### Computed Debye temperature, heat capacity at 300 K and volume per atom for a set of crystals that contain silicon

For 11 crystals that contain silicon, we report the Debye temperature, heat capacity at 300 K and volume per atom as obtained from calculations with PET-OMAD-S, run in UPET 0.3.1.

```
crystal           structure  elastic Debye temperature (K)  isobaric heat capacity at 300 K (J/(K·mol of atoms))  volume per atom (Å³)
SiGeO4               I4_1md                         882.18                                                    16                   8.6
Ba3Al3SiGe2H3            R3                         339.41                                                    19                  20.6
CoNiSi4              P4/mmm                         566.24                                                    21                  12.7
CoSi2              fluorite                         582.27                                                    21                  12.5
VCoSi          half-Heusler                         587.68                                                    21                  12.9
ZrSiO                P4/nmm                         614.22                                                    21                  13.0
LuRu2Si2             I4/mmm                         355.60                                                    22                  15.9
Hf2SiGeS2             P-4m2                         393.79                                                    23                  16.5
VRuSi          half-Heusler                         331.92                                                    23                  15.0
YPd2Si2              I4/mmm                         354.47                                                    23                  16.6
PdSi                  P2_13                         293.50                                                    24                  13.9
```

As a rule, though not without exceptions, the crystals whose Debye temperature is higher are those whose volume per atom is smaller. An example that runs the other way is Hf2SiGeS2, whose Debye temperature of 393.79 K is higher than the 293.50 K of PdSi, while its volume per atom, 16.5 Å³, is larger than the 13.9 Å³ found for PdSi.